## Crystals of space group P4/mmm: calculated density, formation energy and mean nearest-neighbour distance

The table lists 11 crystals of space group P4/mmm with their density, formation energy and mean nearest-neighbour distance, calculated with LDA in VASP 6.6.1. The mean atomic mass needs no calculation beyond the formula itself.

| crystal | mean atomic mass (u) | density (g/cm³) | formation energy (eV/atom) | mean nearest-neighbour distance (Å) |
|---|---|---|---|---|
| La2ScGaO6 | 49 | 6.7 | -3.41 | 2.090 |
| ScMn2CrN | 44 | 6.7 | -0.43 | 2.047 |
| W2MoO9 | 51 | 6.2 | -2.39 | 1.891 |
| K2TaSbO6 | 48 | 6.4 | -2.50 | 2.137 |
| In2Ni8Se | 71 | 9.6 | -0.14 | 2.444 |
| Mg2PbPBr3 | 75 | 4.9 | -1.00 | 2.806 |
| MgCdTeSe | 86 | 6.1 | -0.66 | 2.850 |
| La2AlRuS6 | 60 | 5.2 | -1.31 | 2.474 |
| HgPd | 154 | 15.3 | -0.25 | 2.817 |
| ZrZn6W | 83 | 9.6 | -0.11 | 2.691 |
| Mg4Sb2Se | 60 | 3.9 | -0.36 | 2.798 |

A higher mean atomic mass tends to go with a larger mean nearest-neighbour distance in this table. The tendency does not hold for W2MoO9 and K2TaSbO6. Although W2MoO9 has the higher mean atomic mass, 51 u compared with 48 u, its mean nearest-neighbour distance of 1.891 Å is smaller than the 2.137 Å of K2TaSbO6. Among these crystals, W2MoO9 has the smallest mean nearest-neighbour distance, 1.891 Å, while that of MgCdTeSe is largest, 2.850 Å.